This table holds calculated formation energy, density and volume per atom for 16 crystals of three elements. The method was MACE-MPA-0, and the program was MACE 0.3.16. The column of mean atomic mass needs no calculation. The formula fixes it.

\begin{tabular}{lrrrrr}
\hline
crystal & structure & formation energy (eV/atom) & density (g/cm³) & mean atomic mass (u) & volume per atom (Å³) \\
\hline
GeSnO4 & R-3m & -1.512 & 2.770 & 42.6 & 25.511 \\
Ga2AsP & Pmc2\_1 & -0.390 & 4.564 & 61.3 & 22.317 \\
Mg2CdAs2 & P-4m2 & -0.367 & 4.645 & 62.2 & 22.227 \\
In3Cu5O4 & C2 & -0.547 & 6.110 & 60.5 & 16.446 \\
Y3Zn2Pd & P4/mmm & -0.550 & 6.194 & 84.0 & 22.516 \\
AlAgSn & I4mm & 0.096 & 6.752 & 84.5 & 20.788 \\
CeCoSi & P4/nmm & -0.666 & 6.879 & 75.7 & 18.276 \\
GaBiTe3 & C2/m & -0.071 & 6.889 & 132.3 & 31.891 \\
Cd3SO2 & P-3m1 & -0.871 & 7.020 & 66.9 & 15.820 \\
Co3RuSi4 & R3 & -0.606 & 7.091 & 48.8 & 11.422 \\
Ni2CuSn & Heusler & -0.140 & 9.331 & 74.9 & 13.331 \\
LuTaO4 & C2/c & -3.461 & 9.684 & 70.0 & 12.001 \\
HfPbO3 & Amm2 & -2.732 & 9.851 & 86.7 & 14.621 \\
Hf5As5O2 & C2/m & -1.407 & 10.485 & 108.3 & 17.145 \\
TaVCo4 & F-43m & -0.120 & 10.535 & 77.9 & 12.285 \\
Fe3NiPt & P2/c & -0.050 & 11.010 & 84.3 & 12.708 \\
\hline
\end{tabular}

A larger volume per atom usually goes with a lower density in this table. GaBiTe3 goes against this. Its volume per atom is larger than that of Mg2CdAs2 (31.891 Å³ against 22.227 Å³). Yet its density is higher (6.889 g/cm³ against 4.645 g/cm³). The mean atomic mass is 132.3 u for GaBiTe3 and 62.2 u for Mg2CdAs2. The heavier atoms outweigh the larger volume per atom. That is why GaBiTe3 is the denser crystal. One more exception concerns Hf5As5O2 and Co3RuSi4. The volume per atom is 17.145 Å³ for Hf5As5O2 and 11.422 Å³ for Co3RuSi4, so it is larger for Hf5As5O2. The density is 10.485 g/cm³ for Hf5As5O2 and 7.091 g/cm³ for Co3RuSi4. So Hf5As5O2 has the higher density here as well. Hf5As5O2 is denser than Co3RuSi4, although its volume per atom is larger. The reason is mass. The mean atomic mass of Hf5As5O2 is 108.3 u. For Co3RuSi4 it is 48.8 u. Density is mass over volume per atom. The 3 crystals that contain cobalt have a mean volume per atom of 13.994 Å³. The rest average 19.025 Å³. The volume per atom spans from 11.422 Å³ for Co3RuSi4 to 31.891 Å³ for GaBiTe3.